Calculated maximum shift of a host atom and gap between filled and empty levels of point defects in crystals that contain zinc

The table below lists the maximum shift of a host atom and gap between filled and empty levels of 17 point defects in crystals that contain zinc, all calculated with PBE in the unnamed plane-wave code.

\begin{tabular}{lrrrr}
\hline
crystal & crystal structure & defect & max. shift of a host atom (Å) & gap between filled and empty levels (eV) \\
\hline
ZnIn2Se4 & I-4 & In vacancy (site 2 of 2), −1\% biaxial strain in the (001) plane, cell of 34 atoms & 0.88 & 0.000 \\
Zn5Cd2O7 & R3m & Zn vacancy (site 3 of 5), cell of 41 atoms & 0.32 & 0.000 \\
Mg3ZnO4 & Cmmm & O vacancy (next to 4 Mg and 2 Zn), cell of 31 atoms & 0.31 & 2.269 \\
ZnHg2TeS2 & Imm2 & Zn interstitial, cell of 31 atoms & 1.58 & 0.158 \\
Zn2Al3InO8 & Cm & O vacancy (site 2 of 8), cell of 27 atoms & 0.64 & 1.115 \\
ZnCd2S3 & Imm2 & Cd-on-Zn antisite, cell of 30 atoms & 0.18 & 1.234 \\
Mg2ZnCdO4 & Cm & Mg-on-Cd antisite, cell of 32 atoms & 0.20 & 1.321 \\
ZnCr2O4 & I4\_1/amd & O vacancy, cell of 27 atoms & 0.37 & 0.827 \\
ZnCdTe2 & R3m & Cd-on-Te antisite (next to 3 Cd and 1 Zn), cell of 28 atoms & 0.29 & 0.000 \\
MgZn3O4 & Pm-3m & O vacancy (next to 6 Zn), cell of 31 atoms & 0.07 & 1.425 \\
Cu2ZnSnS4 & I-42m & S vacancy, cell of 31 atoms & 0.72 & 0.089 \\
MgZn2CdTe4 & P-4m2 & Cd-on-Te antisite (next to 2 Cd and 2 Zn), cell of 32 atoms & 0.09 & 0.000 \\
MgZn4CdO6 & Cm & Cd-on-Zn antisite (site 2 of 4), cell of 36 atoms & 0.18 & 0.749 \\
ZnAlInO4 & R3m & Zn vacancy, cell of 48 atoms & 0.16 & 0.000 \\
Sc2ZnGeO6 & R3 & Zn-on-Sc antisite (site 1 of 2), cell of 40 atoms & 0.17 & 0.000 \\
Zn5CdO6 & P3m1 & O vacancy (site 6 of 6), cell of 35 atoms & 0.30 & 0.290 \\
MgZnSe2 & P3m1 & Zn vacancy, cell of 35 atoms & 0.19 & 0.000 \\
\hline
\end{tabular}

The largest maximum shift of a host atom in the table belongs to the Zn interstitial in ZnHg2TeS2, at 1.58 Å, and the smallest to the O vacancy in MgZn3O4, at 0.07 Å. Knowing the gap between filled and empty levels of a crystal here tells us little about its maximum shift of a host atom. The mean maximum shift of a host atom is 0.83 Å among the 3 crystals that contain sulfur and 0.30 Å among those that do not.